For this comparison I took 7 tin vacancies and calculated their defect formation energy, density of states near the Fermi level and maximum shift of a host atom with rev-vdW-DF2, using VASP.

| crystal | crystal structure | defect | defect formation energy (eV) | DOS within 0.4 eV of the Fermi level (states/eV per atom) | max. shift of a host atom (Å) |
|---|---|---|---|---|---|
| CdSn5O6 | P4mm | Sn vacancy (site 1 of 5), cell of 23 atoms | 1.1 | 0.02 | 1.82 |
| Sn2TeSe2S | Pm | Sn vacancy (next to 1 S, 3 Se and 2 Te), cell of 23 atoms | 2.1 | 0.30 | 1.25 |
| TiSn2Se6 | C2/m | Sn vacancy, cell of 26 atoms | 2.0 | 0.37 | 1.22 |
| TaPtSnS6 | P3m1 | Sn vacancy, cell of 35 atoms | 3.0 | 0.22 | 1.10 |
| Pt2SnSe6 | P-3m1 | Sn vacancy, cell of 35 atoms | 3.2 | 0.40 | 0.29 |
| SnO | P4/nmm | Sn vacancy, cell of 31 atoms | −0.6 | 0.13 | 0.21 |
| PtSnSe3S | P3m1 | Sn vacancy, cell of 23 atoms | 3.7 | 0.55 | 0.19 |

- Crystals with a higher defect formation energy mostly turn out to have a higher density of states near the Fermi level as well.
- The Sn vacancy in TaPtSnS6 and the Sn vacancy in TiSn2Se6 break the pattern. With 3.0 eV, the Sn vacancy in TaPtSnS6 has the higher defect formation energy (against 2.0 eV for the Sn vacancy in TiSn2Se6), while its density of states near the Fermi level of 0.22 states/eV per atom is lower than the 0.37 states/eV per atom of the Sn vacancy in TiSn2Se6.
- The 4 crystals that contain selenium have a mean density of states near the Fermi level of 0.41 states/eV per atom, the others one of 0.12 states/eV per atom.
- Of all the crystals in the table, the Sn vacancy in PtSnSe3S has the highest density of states near the Fermi level, 0.55 states/eV per atom. The lowest density of states near the Fermi level, 0.02 states/eV per atom, belongs to the Sn vacancy in CdSn5O6.

I treat the defects as neutral and quote their energies for atoms exchanged with the pure elements.